For this part of the report we calculated the mean nearest-neighbour distance and density of 16 crystals of space group R3m using LDA in SIESTA, and the results are collected in the table. Unlike the other columns, the mean atomic mass is taken from the formula and not from the calculations.

```
crystal     mean atomic mass (u)  mean nearest-neighbour distance (Å)  density (g/cm³)
GaInBi2                   150.63                                 2.77             7.31
SnPb4TeSe4                139.10                                 3.04             8.05
InSnBiTe4                 136.13                                 3.03             7.25
NiSnSb2                   105.23                                 2.53             6.40
Mo4Se7S                    80.72                                 2.48             6.96
AlIn6As3P4                 76.04                                 2.52             4.95
Zn2TeS                     72.60                                 2.39             5.19
MgHgS2                     72.25                                 2.46             5.10
Al2TeSe2                   67.90                                 2.59             5.01
Mg2TeSe                    63.80                                 2.62             3.61
Si4Ge4PbC                  62.21                                 2.29             5.11
NbMoS4                     52.85                                 2.42             5.08
MgSnN2                     42.76                                 2.04             5.06
Na3LiICl3                  38.65                                 2.75             2.94
Y3Sc3AlN7                  37.62                                 2.25             5.27
AlCuO2                     30.63                                 1.81             4.79
```

Most of the time, the crystals whose density is higher are also the ones whose mean atomic mass is higher. Y3Sc3AlN7 and AlIn6As3P4 depart from this pattern. The density is higher for Y3Sc3AlN7 (5.27 g/cm³) than for AlIn6As3P4 (4.95 g/cm³), yet the mean atomic mass of Y3Sc3AlN7, at 37.62 u, is lower than the 76.04 u found for AlIn6As3P4.

Even though the atoms of AlIn6As3P4 are heavier, AlIn6As3P4 is less dense than Y3Sc3AlN7. This is because each atom takes up more room, 25.524 Å³ against 11.846 Å³, and density is mean atomic mass divided by volume per atom. Of all the crystals in the table, SnPb4TeSe4 has the highest density (8.05 g/cm³) and Na3LiICl3 the lowest (2.94 g/cm³).